## Shear modulus, elastic constant C13, mean nearest-neighbour distance and Debye temperature of crystals that contain lithium

The table below gives calculated values of the shear modulus, elastic constant C13, mean nearest-neighbour distance and Debye temperature for 9 crystals that contain lithium. All calculations used MACE-MPA-0 as implemented in MACE.

```
crystal    structure  shear modulus (GPa)  C13 (GPa)  mean nearest-neighbour distance (Å)  elastic Debye temperature (K)
Li5HfAs2N     P4/mmm                 48.7         30                                 2.24                          431.6
LiGaO2      P4_12_12                 42.8         62                                 1.89                          487.0
LiTa2AgO6         R3                 64.8         69                                 2.01                          412.8
Li6ZnCd         R-3m                  9.5          3                                 2.80                          244.9
NaLi6BiO6       R-3m                 29.9         50                                 2.05                          412.7
Li2MnSnS4      I-42m                 17.2         31                                 2.42                          286.2
LiAgBi2O6        R32                 33.2         65                                 2.11                          291.3
LiBiO3          R-3c                 50.5         70                                 1.97                          384.2
NaLi2CuO2       I4mm                 28.5         44                                 1.95                          444.2
```

Of all entries, LiBiO3 has the highest elastic constant C13 (70 GPa) and Li6ZnCd the lowest (3 GPa). There is a clear tendency for the shear modulus to be higher in crystals whose elastic constant C13 is higher.

Exceptions do occur. NaLi6BiO6 has a higher elastic constant C13 than Li5HfAs2N (50 GPa against 30 GPa), yet its shear modulus is lower (29.9 GPa against 48.7 GPa). For the 6 entries that contain oxygen, the mean elastic constant C13 is 60 GPa, against 21 GPa for the others.